## Crystals of three elements: maximum zone-centre phonon frequency without LO shift and bulk modulus

This table gives maximum zone-centre phonon frequency without LO shift and bulk modulus for 6 crystals of three elements, all values calculated with PW91 in GPAW 26.7.0.

```
crystal          structure  max. phonon at Γ, no LO shift (cm⁻¹)  bulk modulus (GPa)
ScAlN2              P4/mmm                                621.42                 216
YAlN2               P4/mmm                                597.80                 176
BaSnO3    cubic perovskite                                567.39                 138
GaBP2                 P3m1                                694.21                 104
Al4SbAs3             P-43m                                377.29                  62
LaH2F               P6/mmm                               1108.16                  56
```

Here bulk modulus gives no clear indication of maximum zone-centre phonon frequency without LO shift. Among these crystals the bulk modulus is highest for ScAlN2 (216 GPa) and lowest for LaH2F (56 GPa).